For 9 crystals of space group P-62m that contain silicon, the mean nearest-neighbour distance and density were computed at the PBEsol level with GPAW. The values are given in the table.

```
crystal	mean nearest-neighbour distance (Å)	density (g/cm³)
Ru2Si	2.36	9.6
Pt2Si	2.43	16.1
Nb3Co3SiGe2	2.44	8.5
Pd2Si	2.46	9.6
Ta3V7Si6	2.48	8.1
Zr3Cu3PdSi2	2.51	7.4
Ti3Pd3Si2Ge	2.51	7.4
TiMoSi	2.54	6.4
ZrRuSi	2.56	7.8
```

The density tended to fall as the mean nearest-neighbour distance rose. The comparison of ZrRuSi with Zr3Cu3PdSi2 ran counter to this: a mean nearest-neighbour distance of 2.56 Å against 2.51 Å came with a density of 7.8 g/cm³ against 7.4 g/cm³, so the density of ZrRuSi was higher.